This table covers 6 films that contain arsenic. For each crystal it gives the electron affinity, ionisation energy and minimum direct gap. The values come from calculations with PBEsol, run in Quantum ESPRESSO.

| crystal | crystal structure | film | electron affinity (eV) | ionisation energy (eV) | minimum direct gap (eV) |
|---|---|---|---|---|---|
| Ga2AsN(100) | Pmn2_1 | 3.6 Å | 3.5 | 5.531 | 2.126 |
| AlGaInAs3(100) | – | 8 Å, As at the surface | 4.1 | 5.009 | 1.103 |
| Al2Ga3Sb4As(010) | Cm | 8.6 Å | 4.1 | 4.763 | 0.897 |
| In3As2N(100) | Imm2 | 6.0 Å | 4.4 | 5.021 | 0.787 |
| Ga5Sb3AsN(100) | – | 8 Å, N at the surface | 4.0 | 4.730 | 0.759 |
| BaZn2As2(101) | I4/mmm | 7.8 Å | 3.9 | 4.482 | 0.667 |

As a rule, a larger minimum direct gap goes with a higher ionisation energy in this table. Compare AlGaInAs3(100) with In3As2N(100). The minimum direct gap is larger for AlGaInAs3(100) (1.103 eV against 0.787 eV). The ionisation energy is lower for AlGaInAs3(100) (5.009 eV against 5.021 eV). This runs against the tendency. Ga2AsN(100) has the largest minimum direct gap in the table, at 2.126 eV. BaZn2As2(101) has the smallest, at 0.667 eV.